## A comparison of density, minimum optical phonon frequency, shear modulus and Debye temperature for crystals of space group P1

This table gives calculated values of the density, minimum optical phonon frequency, shear modulus and Debye temperature for 9 crystals of space group P1, with every calculation done in UPET at the PET-OMat-S level.

```
crystal       density (g/cm³)  min. optical phonon at Γ (cm⁻¹)  shear modulus (GPa)  elastic Debye temperature (K)
Si9Ge3N16                 3.7                           148.01                119.0                            840
Zn4Si2GeSnN8              5.5                           116.51                 93.2                            597
K2Li8NbVO10               3.0                            85.19                 42.4                            558
Si6PbC                    4.2                            51.48                 46.6                            412
Al4Sb2AsP                 3.7                            52.78                 34.2                            345
Li4SiGeS6                 2.2                            84.54                 17.0                            339
Zn2HgTe3                  6.9                            20.40                 17.7                            174
PtPb3P2                   9.2                            28.04                 15.7                            147
SiSn6Pb5                  6.5                            15.34                 13.5                            143
```

The Debye temperature ranges from 143 K for SiSn6Pb5, which has the lowest Debye temperature, up to 840 K for Si9Ge3N16, which has the highest Debye temperature. Crystals with a higher Debye temperature tend to have a higher shear modulus as well, although this is a general tendency and not a strict rule. Not all crystals fit this pattern, as the case of K2Li8NbVO10 and Si6PbC shows: the Debye temperature of K2Li8NbVO10 is higher (558 K against 412 K), while its shear modulus is lower (42.4 GPa against 46.6 GPa). If the table is split into the 3 crystals that contain germanium and the others, the mean Debye temperature is 592 K for the first group and 296 K for the second.